Calculations with r2SCAN in VASP 6.6.1 give the mean nearest-neighbour distance, transverse speed of sound and shear modulus listed below for 12 crystals of three elements.

| crystal | structure | mean nearest-neighbour distance (Å) | transverse speed of sound (km/s) | shear modulus (GPa) |
|---|---|---|---|---|
| Cu2HgBr4 | I-42m | 2.4793 | 1.1 | 6.46 |
| CdPbAs2 | I-42d | 2.6768 | 1.8 | 20.92 |
| K2NiAs2 | Cmcm | 2.7284 | 2.0 | 13.94 |
| LaTlS2 | R-3m | 3.0012 | 2.0 | 22.63 |
| YTlSe2 | R-3m | 2.9908 | 2.0 | 25.43 |
| SrPb3S4 | Pm-3m | 2.9949 | 2.2 | 31.44 |
| CaCd3F8 | Pm-3m | 2.3448 | 2.6 | 37.02 |
| MgSnN2 | R3m | 2.0469 | 3.5 | 62.40 |
| ScMnS2 | P4/mmm | 2.5971 | 3.5 | 48.47 |
| YIn3N4 | Pm-3m | 2.3659 | 3.8 | 108.47 |
| ScInN2 | R-3m | 2.2780 | 4.2 | 115.84 |
| B4AsP3 | Amm2 | 1.9702 | 6.7 | 164.04 |

The shear modulus broadly follows the transverse speed of sound: where the transverse speed of sound is higher, the shear modulus is mostly higher too. The tendency does not hold for every pair. For K2NiAs2, the transverse speed of sound is higher than for CdPbAs2 (2.0 km/s and 1.8 km/s), but the shear modulus is lower (13.94 GPa and 20.92 GPa).